# Density and band gap of crystals of space group C2/m that contain gallium

We calculated the density and band gap of 20 crystals of space group C2/m that contain gallium with PBEsol, using SIESTA 5.4.2, and the results are collected in the table.

```
crystal        density (g/cm³)  band gap (eV)
HfZn3AlGa2               7.366            0.0
GaInAu2O4                9.937            0.0
Li4GaIn2As               4.810            0.0
Ga13Fe                   6.617            0.0
GaInSe3                  5.613            0.0
Al5Ga2                   3.950            0.0
GaPb                     9.344            0.0
Ga6SbPTe4                6.407            0.0
Li8AlGaIn4As2            4.531            0.0
Ga6SbPSe4                6.001            0.0
AlGa                     4.793            0.0
Ga6SbPS4                 5.201            0.0
GaInS3                   4.368            0.2
MnGa2FeF10               4.051            0.3
Y2ScGaN4                 5.744            0.5
Y3Ga2N5                  6.129            1.2
GaInO3                   6.141            1.4
LuGaO3                   7.480            2.6
Sc2Ga2SiO8               4.259            3.1
ScGaO3                   4.584            3.3
```

- Between the density and the band gap there is no clear relation in this table.
- With densities of 4.531 g/cm³ and 4.584 g/cm³, Li8AlGaIn4As2 and ScGaO3 are nearly level, whereas their band gaps of 0.0 eV and 3.3 eV are not.
- The series GaInO3 6.141 g/cm³, GaInS3 4.368 g/cm³, GaInSe3 5.613 g/cm³ replaces one element by the next one down its group, but the density shows no steady trend.

Calculations of this kind do not show whether all of these crystals can be made, and some of them exist only on paper.